## Crystals that contain sulfur: minimum direct gaps

Using GPAW 26.7.0 with HSE06@PBE, the minimum direct gaps were calculated for 15 crystals that contain sulfur. The table shows the results. Structures were not relaxed with the method used here but earlier, with PBEsol. The mean atomic mass follows from the chemical formula alone and did not need any calculation.

```
crystal	minimum direct gap (eV)	mean atomic mass (u)
Pb4SeS3 (Cmmm)	0.57	125.5
Ge2Pb4TeSe4S (Amm2)	0.73	120.8
AlPbS2F (P4/mmm)	1.31	63.5
SbPS4 (I-4)	1.45	46.8
TaAgS3 (R3c)	1.79	77.0
ZrHfS4 (P2_1/m)	1.93	66.3
Zr3HfS8 (Amm2)	1.99	59.1
Ag6WGeS8 (Pm)	2.10	72.5
ZrHfS4 (I4_1/a)	2.19	66.3
Zn3Cd3SeS5 (P3m1)	2.22	64.4
Mg3ZnS4 (Cmmm)	2.53	33.3
Zn2CdS3 (P3m1)	2.55	56.6
ZnS (P3m1)	3.43	48.7
Ca3SeS2 (P-6m2)	3.70	43.9
Mg6SeS5 (P3m1)	3.72	32.1
```

For the minimum direct gap, the extremes are Mg6SeS5 at 3.72 eV and Pb4SeS3 at 0.57 eV. A higher mean atomic mass mostly goes with a smaller minimum direct gap in this table. Against this tendency, ZrHfS4 (I4_1/a) has a higher mean atomic mass than SbPS4 (66.3 u against 46.8 u) and still a larger minimum direct gap (2.19 eV against 1.45 eV). A mean minimum direct gap of 0.87 eV is found for the 3 crystals that contain lead, and one of 2.47 eV for the others. These results say nothing about whether every crystal listed can actually be made. Some are known only on paper.